# Computed mean nearest-neighbour distance and formation energy across crystals of space group P-42_1m

For this table we calculated the mean nearest-neighbour distance and formation energy of 8 crystals of space group P-42_1m, using SevenNet-l3i5 as implemented in SevenNet 0.13.0.

| crystal | mean nearest-neighbour distance (Å) | formation energy (eV/atom) |
|---|---|---|
| MgNb2O6 | 1.951 | -2.60 |
| HfTiO4 | 1.992 | -3.26 |
| Sr2MgSi2O7 | 1.822 | -2.99 |
| Li3PSe2S2 | 2.295 | -0.84 |
| ZrHfN | 2.249 | -1.26 |
| MgTaNbO6 | 2.010 | -2.73 |
| TiGeO4 | 1.921 | -2.28 |
| HfTiN | 2.111 | -1.28 |

Crystals with a higher formation energy tend to have a larger mean nearest-neighbour distance as well, though not in every case. An example that goes the other way: the formation energy of TiGeO4 (-2.28 eV/atom) is higher than that of HfTiO4 (-3.26 eV/atom), and still TiGeO4 has a smaller mean nearest-neighbour distance, 1.921 Å compared with 1.992 Å.